## Calculated band gap, density and lattice parameter a for crystals of space group Imm2 that contain nitrogen

These 6 crystals of space group Imm2 that contain nitrogen are listed with their band gap, density and lattice parameter a, which we calculated with rSCAN in VASP.

```
crystal     band gap (eV)  density (g/cm³)  a (Å)
P3N5                 3.22            3.651  2.608
ScAlInN3             2.35            5.850  3.102
AlGa2N3              2.98            5.225  3.150
YAlInN3              1.84            6.329  3.186
Ga7As2P3N2           0.23            4.998  3.724
In7As2P3N2           0.00            5.525  4.042
```

In7As2P3N2 has the largest lattice parameter a in the table, 4.042 Å, while P3N5 has the smallest, 2.608 Å. Band gap and lattice parameter a roughly move against each other: where the band gap is larger, the lattice parameter a is mostly smaller. Take AlGa2N3 and ScAlInN3: the band gap is larger for AlGa2N3 (2.98 eV against 2.35 eV), but the lattice parameter a is larger (3.150 Å against 3.102 Å).